### Table of formation energy, lattice parameter a and density for crystals of space group P6_3/mcm that contain germanium

This table gives calculated formation energy, lattice parameter a and density for 11 crystals of space group P6_3/mcm that contain germanium. The calculations used PET-OMat-S and were run in UPET. No calculation is involved in the mean atomic mass, which is obtained from the formula of each crystal.

```
crystal,formation energy (eV/atom),a (Å),density (g/cm³),mean atomic mass (u)
Ti2V3Ge3,-0.40,7.410,6.4,58.3
Hf5Ge3,-0.66,7.983,12.0,138.8
Ti5Ge3,-0.70,7.592,5.8,57.2
Mn5Ge3,-0.13,7.137,7.4,61.6
Ta5Ge3,-0.28,7.666,13.8,140.3
Hf3Ti2Ge3,-0.74,7.840,9.9,106.1
Zr3Ti2Ge3,-0.81,7.909,6.7,73.4
Mo5Ge3,0.00,7.436,9.4,87.2
W5Ge3,0.33,7.458,15.1,142.1
Sc5Ge3,-0.84,7.966,4.5,55.3
Ti2Nb3Ge3,-0.59,7.668,7.5,74.0
```

As a rule, though with some exceptions, the lattice parameter a is smaller for crystals whose formation energy is higher. Against this tendency, the lattice parameter a of Hf5Ge3 is larger than that of Hf3Ti2Ge3, 7.983 Å as opposed to 7.840 Å, even though Hf5Ge3 has the higher formation energy of the two (−0.66 eV/atom as opposed to −0.74 eV/atom). The comparison of W5Ge3 with Ti2V3Ge3 also runs against the tendency. With a formation energy of 0.33 eV/atom, compared with −0.40 eV/atom for Ti2V3Ge3, W5Ge3 has the higher formation energy of the two, but its lattice parameter a is larger: 7.458 Å against 7.410 Å. Values of the lattice parameter a extend from 7.983 Å in the case of Hf5Ge3 to 7.137 Å in the case of Mn5Ge3.